We calculated the bulk modulus, Young's modulus and band gap of 12 crystals of space group P4/mmm that contain selenium with PBEsol in Quantum ESPRESSO. The results are collected in the table below.

```
crystal     bulk modulus (GPa)  Young's modulus (GPa)  band gap (eV)
Sr2TeSe                     40                     62          1.697
Ca2TeSe                     45                     72          1.503
La2PSe                      80                    112          0.000
Li4SeS                      38                     71          2.801
Mg3ZnSe3S                   73                    114          0.000
GeSnSe2                     60                     95          0.000
K4SeS                       19                     24          2.223
Na4SeS                      27                     41          2.167
Ca2SeS                      57                     94          1.995
Mg3ZnSe2S2                  75                    119          0.000
Ba2TeSe                     36                     50          1.545
Y2SeS                       95                    106          0.000
```

- The bulk modulus and the band gap tend to move in opposite directions: a higher bulk modulus usually goes with a smaller band gap.
- The tendency does not hold for Li4SeS and Na4SeS. For Li4SeS, the bulk modulus is 38 GPa and the band gap is 2.801 eV. For Na4SeS, they are 27 GPa and 2.167 eV. So Li4SeS has the higher bulk modulus but the larger band gap.
- Consider the series Li4SeS 2.801 eV, Na4SeS 2.167 eV, K4SeS 2.223 eV. One element is replaced by the next one down the same group, but the band gap does not change in one direction only.